# Calculated volume per atom, density and formation energy of crystals of three elements

For 17 crystals of three elements, the table gives the volume per atom, density and formation energy. The calculations used r2SCAN as implemented in VASP.

| crystal | volume per atom (Å³) | density (g/cm³) | formation energy (eV/atom) |
|---|---|---|---|
| Hg4Te3S (P-43m) | 33.075 | 7.6 | -0.171 |
| LaY2Cd3 (P-3m1) | 27.641 | 6.5 | -0.391 |
| AuPdSn8 (P2/c) | 24.841 | 8.4 | -0.065 |
| Pt4Bi3Sb5 (R3) | 23.997 | 11.6 | -0.427 |
| Si8Ge3Sn (C2) | 21.775 | 3.6 | 0.057 |
| LiZnSb (P4/nmm) | 20.854 | 5.2 | -0.399 |
| ScZrAl (P3m1) | 20.850 | 4.3 | -0.372 |
| NaCu4Se4 (P-3m1) | 19.392 | 5.6 | -0.398 |
| In2TeO2 (I4/mmm) | 17.747 | 7.3 | -1.083 |
| WGeO5 (I4mm) | 16.116 | 5.0 | -1.864 |
| NbIr2Mo5 (P-4m2) | 15.642 | 12.7 | -0.173 |
| NaAgO (P4/nmm) | 14.533 | 5.6 | -0.688 |
| WMoO6 (Cmm2) | 14.078 | 5.5 | -2.205 |
| NbWSi4 (I4_1/amd) | 13.977 | 7.7 | -0.370 |
| ZrHf2C3 (C2/m) | 12.652 | 10.6 | -1.142 |
| TiInN2 (P4/nmm) | 11.239 | 7.0 | -0.805 |
| MgZn3O4 (R-3m) | 9.646 | 6.1 | -1.928 |

In this set, the density does not follow the formation energy in any clear way. Although Hg4Te3S and NbIr2Mo5 have similar formation energies, -0.171 eV/atom and -0.173 eV/atom, their densities of 7.6 g/cm³ and 12.7 g/cm³ are clearly different. NbIr2Mo5 has the highest density, at 12.7 g/cm³, and Si8Ge3Sn the lowest, at 3.6 g/cm³.